Computed defect formation energy and maximum shift of a host atom for point defects in crystals that contain oxygen

The table gives the defect formation energy and maximum shift of a host atom of 13 point defects in crystals that contain oxygen, all of which I computed at the PET-OMat-S level using UPET.

\begin{tabular}{lrrrr}
\hline
crystal & crystal structure & defect & defect formation energy (eV) & max. shift of a host atom (Å) \\
\hline
CdSiSnO5 & C2/c & Cd vacancy, cell of 47 atoms & 4.92 & 0.251 \\
ZrSiO4 & I4\_1/amd & Si-on-Zr antisite, cell of 36 atoms & 6.58 & 0.360 \\
BaSrZrHfO6 & P4/mmm & Sr vacancy (site 1 of 2), cell of 39 atoms & 7.80 & 0.132 \\
Sc2SeO2 & I4/mmm & Sc vacancy, cell of 44 atoms & 8.02 & 0.155 \\
YNbO4 & P2/c & H interstitial, cell of 25 atoms & 0.95 & 0.238 \\
LaYNb2O8 & C2 & Nb interstitial, cell of 25 atoms & 2.53 & 0.294 \\
LaCu7O12 & Im-3 & La-on-Cu antisite (4-fold site), cell of 40 atoms & -5.51 & 0.366 \\
NaTiO2 & R-3m & Na-on-Ti antisite, cell of 28 atoms & 0.66 & 0.193 \\
LaCuSeO & P4/nmm & Cu interstitial, cell of 33 atoms & 1.88 & 2.548 \\
ScZnInO4 & R3m & Sc vacancy, cell of 27 atoms & 11.99 & 0.362 \\
GaInCu2O4 & P-3m1 & Ga-on-Cu antisite, cell of 32 atoms & 0.02 & 0.087 \\
SiO2 & P4\_2/mnm & O interstitial, −3.6\% biaxial strain in the (001) plane, cell of 25 atoms & 9.96 & 0.682 \\
LaYAlGaO6 & R3 & Ga vacancy, cell of 39 atoms & 8.29 & 0.273 \\
\hline
\end{tabular}

In terms of maximum shift of a host atom, the Cu interstitial in LaCuSeO (2.548 Å) and the Ga-on-Cu antisite in GaInCu2O4 (0.087 Å) mark the two ends of the set. No consistent trend links the defect formation energy to the maximum shift of a host atom among these crystals. Among the crystals, 3 contain copper. Their mean maximum shift of a host atom is 1.000 Å, compared with 0.294 Å for the others.